Defect formation energy, maximum shift of a host atom, density of states near the Fermi level and outward shift of the neighbours computed for point defects in crystals that contain sulfur

For 10 point defects in crystals that contain sulfur, defect formation energy, maximum shift of a host atom, density of states near the Fermi level and outward shift of the neighbours were calculated with PBE+D3(BJ) using GPAW. The results are given below.

| crystal | crystal structure | defect | defect formation energy (eV) | max. shift of a host atom (Å) | DOS within 0.4 eV of the Fermi level (states/eV per atom) | mean outward shift of neighbours (Å) |
|---|---|---|---|---|---|---|
| TaMoS4 | P-6m2 | Mo vacancy, cell of 23 atoms | 6.85 | 0.057 | 0.684 | 0.04 |
| TaWS4 | P-6m2 | W vacancy, cell of 23 atoms | 6.34 | 0.083 | 0.636 | 0.04 |
| ReMo3S8 | Pmm2 | S-on-Mo antisite (site 3 of 3), cell of 24 atoms | 5.73 | 0.056 | 0.405 | 0.03 |
| Ta2Mo2Se7S | P3m1 | Mo vacancy (site 1 of 2), cell of 35 atoms | 5.48 | 0.053 | 0.631 | 0.01 |
| VMoSeS3 | P3m1 | V vacancy, cell of 23 atoms | 5.39 | 0.110 | 0.365 | 0.08 |
| NbWSe2S2 | P3m1 | W vacancy, cell of 23 atoms | 5.24 | 0.111 | 0.659 | 0.01 |
| ZrMo3S8 | Pmm2 | Mo vacancy (site 2 of 3), cell of 23 atoms | 5.23 | 0.109 | 0.320 | 0.07 |
| TaMoSe2S2 | P3m1 | S-on-Ta antisite, cell of 24 atoms | 4.27 | 0.258 | 0.155 | 0.10 |
| NbMoSe2S2 | P-6m2 | S vacancy, cell of 23 atoms | 2.93 | 0.340 | 0.303 | 0.14 |
| VWS4 | P-6m2 | S vacancy (next to 3 V), cell of 23 atoms | 2.08 | 0.516 | 0.246 | 0.19 |

The largest value of density of states near the Fermi level is found for the Mo vacancy in TaMoS4, the smallest for the S-on-Ta antisite in TaMoSe2S2. The two values are 0.684 states/eV per atom and 0.155 states/eV per atom. On the whole, defect formation energy follows density of states near the Fermi level. Entries with a higher density of states near the Fermi level mostly show a higher defect formation energy. The W vacancy in NbWSe2S2 and the S-on-Mo antisite in ReMo3S8 deviate from this tendency. The W vacancy in NbWSe2S2 has the higher density of states near the Fermi level of the two (0.659 states/eV per atom against 0.405 states/eV per atom), yet its defect formation energy is lower than that of the S-on-Mo antisite in ReMo3S8 (5.24 eV against 5.73 eV). The defects carry no charge, and the pure elements serve as the reservoirs for exchanged atoms.